# Calculated maximum atomic spin moment and band gap for crystals that contain iron

The table below lists maximum atomic spin moment and band gap for 13 crystals that contain iron, calculated with HSE06 in VASP 6.6.1. Structural relaxation was done separately, with r2SCAN, before these runs. Unlike the other columns, mean atomic mass follows from the formula alone.

| crystal | mean atomic mass (u) | max. spin moment of an atom (μB) | band gap (eV) |
|---|---|---|---|
| KHf2FeO6 (Amm2) | 55 | 4.13 | 2.62 |
| TaFeO4 (C2/m) | 50 | 4.24 | 3.04 |
| AlGaFe2Co4 (P4/mmm) | 56 | 3.07 | 0.00 |
| LaFe3B4O12 (R32) | 27 | 4.29 | 3.38 |
| Li3Fe3PdO8 (R-3m) | 28 | 4.20 | 2.61 |
| Fe2O3 (R-3c) | 32 | 4.26 | 2.25 |
| Hf2NbFeO8 (Cmm2) | 53 | 4.25 | 3.36 |
| Sr2HfFeO6 (Fm-3m) | 51 | 1.79 | 0.00 |
| RbFeCl3 (P6_3/mmc) | 50 | 3.64 | 3.04 |
| TaFePb2O6 (Pmm2) | 75 | 4.22 | 2.12 |
| GaFeCo2 (Heusler) | 61 | 3.09 | 0.00 |
| Ba4TiTa2FeO12 (I4/mmm) | 60 | 3.74 | 0.00 |
| Li3Fe3NiO8 (R-3m) | 25 | 4.19 | 1.96 |

Band gap and maximum atomic spin moment tend to rise together: where band gap is larger, maximum atomic spin moment is usually larger. An exception: RbFeCl3 has a band gap of 3.04 eV against 2.12 eV for TaFePb2O6, so the larger value, but a maximum atomic spin moment of 3.64 μB against 4.22 μB, which is smaller. Calculations like these say nothing about whether every crystal here can be made, and some are known only on paper.